## Computed maximum gap near the Fermi level and substitution energy for a set of point defects in crystals that contain selenium

This table shows the maximum gap near the Fermi level and substitution energy of 16 point defects in crystals that contain selenium. None of the values is measured: all were calculated in VASP with r2SCAN+rVV10.

| crystal | crystal structure | defect | max. gap near the Fermi level (eV) | substitution energy (eV) |
|---|---|---|---|---|
| SnSb2Te2Se2 | R3m | Li-doped, cell of 28 atoms | 0.242 | −1.1 |
| HgSe | P3_221 | Pb-doped, cell of 24 atoms | 0.803 | −0.4 |
| Bi3SbTe5Se | Cm | Ge-doped, cell of 40 atoms | 0.468 | 0.5 |
| SnSe2 | CdI2 type | Zn-doped, cell of 27 atoms | 0.651 | 1.6 |
| GeSnSeS | Pm | In-doped, cell of 32 atoms | 0.514 | −0.3 |
| HfSe2 | CdI2 type | Mo-doped, cell of 27 atoms | 0.538 | 3.6 |
| GeSe | Pnma | Cd-doped, cell of 32 atoms | 0.929 | −0.3 |
| ZrSe2 | CdI2 type | Ru-doped, cell of 27 atoms | 0.418 | 4.8 |
| W2Te2SeS | P3m1 | Cl-doped, cell of 24 atoms | 0.324 | 0.1 |
| WMoTeSe3 | Cm | Sb-doped, cell of 24 atoms | 0.919 | 2.1 |
| GeBi4Se7 | P-3m1 | Zn-doped, cell of 36 atoms | 0.610 | 0.5 |
| Sn2SeS | Pmn2_1 | Br-doped, cell of 32 atoms | 0.650 | 0.4 |
| W2Mo2Te5Se2S | Cm | As-doped, cell of 24 atoms | 0.512 | 0.6 |
| InSe | R3m | Cu-doped, cell of 28 atoms | 0.702 | 3.6 |
| HfPt2SnSe8 | P2/m | Ga-doped, cell of 24 atoms | 0.308 | 0.0 |
| Ge2Sb4Te7Se | Cm | Sn-doped, cell of 28 atoms | 0.252 | −0.3 |

No clear connection between the maximum gap near the Fermi level and the substitution energy can be seen among the crystals listed. All defects here carry no charge. Their energies are given for atoms exchanged with the pure elements.